**Density and volume per atom of crystals that contain phosphorus**

For 14 crystals that contain phosphorus we computed the density and volume per atom with MACE-MPA-0+D3(BJ) in MACE 0.3.16, and the results are collected in the table. We list the mean atomic mass as well, but it is fixed by the formula and not computed in these runs.

<table>
<tr><th>crystal</th><th>structure</th><th>density (g/cm³)</th><th>mean atomic mass (u)</th><th>volume per atom (Å³)</th></tr>
<tr><td>GaIn5Sb3AsP2</td><td>Pm</td><td>5.4</td><td>95.50</td><td>29.62</td></tr>
<tr><td>In5AsP4</td><td>Imm2</td><td>4.9</td><td>77.29</td><td>26.43</td></tr>
<tr><td>GaIn3P4</td><td>P-4m2</td><td>4.6</td><td>67.26</td><td>24.49</td></tr>
<tr><td>Ga2InAs2P</td><td>Imm2</td><td>5.0</td><td>72.51</td><td>23.85</td></tr>
<tr><td>Al3In2As3P2</td><td>R3m</td><td>4.2</td><td>59.73</td><td>23.70</td></tr>
<tr><td>Ge2AsP</td><td>Cm</td><td>4.8</td><td>62.79</td><td>21.88</td></tr>
<tr><td>Al2GaInP4</td><td>P-42m</td><td>3.5</td><td>45.30</td><td>21.62</td></tr>
<tr><td>Mg3P2</td><td>Pn-3m</td><td>2.2</td><td>26.97</td><td>20.75</td></tr>
<tr><td>Ga5AsP4</td><td>Cm</td><td>4.4</td><td>54.74</td><td>20.73</td></tr>
<tr><td>GaP</td><td>wurtzite</td><td>4.1</td><td>50.35</td><td>20.34</td></tr>
<tr><td>Ta2As3P</td><td>Cm</td><td>10.0</td><td>102.94</td><td>17.17</td></tr>
<tr><td>GaPO4</td><td>P3_121</td><td>3.5</td><td>27.45</td><td>13.02</td></tr>
<tr><td>GaBPN</td><td>P3m1</td><td>4.4</td><td>31.38</td><td>11.74</td></tr>
<tr><td>Ca3P2O8</td><td>R-3m</td><td>3.4</td><td>23.86</td><td>11.54</td></tr>
</table>

A larger volume per atom is usually found in the crystals with a higher mean atomic mass, although not in every case. An example that breaks the trend is Ta2As3P, which has a higher mean atomic mass than Al3In2As3P2 (102.94 u and 59.73 u) but a volume per atom that is smaller (17.17 Å³ and 23.70 Å³). The mean atomic mass of Mg3P2 (26.97 u) is very close to that of GaPO4 (27.45 u), while the volume per atom is clearly different: 20.75 Å³ for Mg3P2 and 13.02 Å³ for GaPO4.